Point defects in crystals that contain magnesium compared by change in volume per atom and maximum gap near the Fermi level

For each of 9 point defects in crystals that contain magnesium the table gives change in volume per atom and maximum gap near the Fermi level from PBE calculations run in CP2K 2026.2.

```
crystal       crystal structure                                                             defect  change in volume (%)  max. gap near the Fermi level (eV)
MgZnF4                     Cmmm  Al-doped, −2% biaxial strain in the (001) plane, cell of 24 atoms                 0.980                                4.23
MgH2SeO5                   C2/c                                         Te-doped, cell of 36 atoms                 2.729                                2.59
Ba2MgWO6                  Fm-3m                                         Sb-doped, cell of 40 atoms                 3.849                                1.25
MgZnO2                   P4/mmm  Bi-doped, +3% biaxial strain in the (001) plane, cell of 32 atoms                 4.604                                1.07
BaLi2MgAsPO8                 P3                                                             25% Hg                 6.857                                0.97
MgCd3O4                   P-43m                                                            16.7% Y                 1.750                                0.49
Mg2Zn3O5                  I-4m2                                                              20% F                 6.541                                0.45
Mg3CdO4                  P4/mmm   F-doped, −1% biaxial strain in the (001) plane, cell of 32 atoms                 2.829                                0.43
Mg2Ge              antifluorite                                         Sn-doped, cell of 48 atoms                 1.265                                0.36
```

Here the change in volume per atom gives no clear indication of the maximum gap near the Fermi level. The largest change in volume per atom belongs to BaLi2MgAsPO8 with 25% Hg, at 6.857 %, and the smallest change in volume per atom to Al-doped MgZnF4, at 0.980 %.